For 7 crystals of three elements, LDA calculations in GPAW yield the minimum direct gaps shown in the table. These calculations use structures previously relaxed with r2SCAN. The calculations do not produce the mean atomic mass. The formula determines it.

```
crystal   structure  minimum direct gap (eV)  mean atomic mass (u)
K4CdSb2        R-3m                    0.731                  73.2
BaPtS3     P6_3/mmc                    0.815                  85.7
Tl2PtCl6      Fm-3m                    1.481                  90.7
MoPb2O5        C2/m                    2.800                  73.8
CdTiO3          R-3                    2.988                  41.7
Ba3As2O8       R-3m                    4.492                  53.1
Ca3PbF8       Pm-3m                    5.412                  40.0
```

The mean atomic mass and the minimum direct gap mostly move in opposite directions across the table. One exception is Tl2PtCl6 compared with K4CdSb2. Its mean atomic mass is higher (90.7 u against 73.2 u), while its minimum direct gap is larger (1.481 eV against 0.731 eV). Ca3PbF8 has the largest minimum direct gap in the table, at 5.412 eV, and K4CdSb2 the smallest, at 0.731 eV.